### Screening of point defects in crystals that contain aluminium: defect formation energy and gap between filled and empty levels

The 6 point defects in crystals that contain aluminium considered here were each calculated with PBEsol, using Quantum ESPRESSO 7.5, and their defect formation energy and gap between filled and empty levels are collected in the table.

<table>
<tr><th>crystal</th><th>crystal structure</th><th>defect</th><th>defect formation energy (eV)</th><th>gap between filled and empty levels (eV)</th></tr>
<tr><td>ScAlN2</td><td>P3m1</td><td>Sc-on-Al antisite, cell of 36 atoms</td><td>-1.07</td><td>3.3</td></tr>
<tr><td>Al5GaN6</td><td>P31m</td><td>Ga-on-Al antisite (site 1 of 2), cell of 36 atoms</td><td>1.80</td><td>3.6</td></tr>
<tr><td>AlGaIn2Sb2As2</td><td>Pmm2</td><td>In vacancy, cell of 31 atoms</td><td>2.17</td><td>0.0</td></tr>
<tr><td>AlF3</td><td>R-3c</td><td>Al vacancy, cell of 31 atoms</td><td>3.85</td><td>0.2</td></tr>
<tr><td>Al2GaP3</td><td>C222</td><td>Al vacancy (site 3 of 3), cell of 23 atoms</td><td>4.76</td><td>0.0</td></tr>
<tr><td>Y2Al3N5</td><td>R-3m</td><td>Al vacancy (site 1 of 2), cell of 39 atoms</td><td>8.08</td><td>0.0</td></tr>
</table>

For most pairs of crystals in the table, the one with the higher defect formation energy has the smaller gap between filled and empty levels. An exception is the Ga-on-Al antisite in Al5GaN6. Its defect formation energy (1.80 eV) is higher than that of the Sc-on-Al antisite in ScAlN2 (-1.07 eV), yet its gap between filled and empty levels, 3.6 eV, is larger than the 3.3 eV of the Sc-on-Al antisite in ScAlN2. Averaged over the 3 crystals that contain nitrogen, the gap between filled and empty levels is 2.3 eV. The remaining crystals average 0.1 eV.